# Poisson's ratio, mean nearest-neighbour distance, longitudinal speed of sound and Young's modulus of crystals that contain molybdenum

This memo covers 6 crystals that contain molybdenum. Their Poisson's ratio, mean nearest-neighbour distance, longitudinal speed of sound and Young's modulus come from EAM calculations run in LAMMPS 22 Jul 2025 and are given in the table that follows.

```
crystal         Poisson's ratio  mean nearest-neighbour distance (Å)  longitudinal speed of sound (km/s)  Young's modulus (GPa)
Ag4Mo (I4/m)             0.3567                                2.878                                3.80                   89.0
WMo (Cmmm)               0.2934                                2.739                                5.72                  362.2
W5Mo3 (R32)              0.3023                                2.625                                5.46                  331.5
Pd5Pt3Mo4 (C2)           0.4167                                2.772                                3.97                   85.1
TiTaMo4 (Cmmm)           0.3057                                2.752                                5.80                  258.0
TaWMo2 (P2/m)            0.3076                                2.735                                5.39                  301.1
```

In most rows, a higher Young's modulus is paired with a lower Poisson's ratio. Treat this as a tendency, not a rule. A counterexample: TaWMo2 (Young's modulus 301.1 GPa, Poisson's ratio 0.3076) and TiTaMo4 (Young's modulus 258.0 GPa, Poisson's ratio 0.3057). The Young's modulus of TaWMo2 is higher, yet its Poisson's ratio is higher.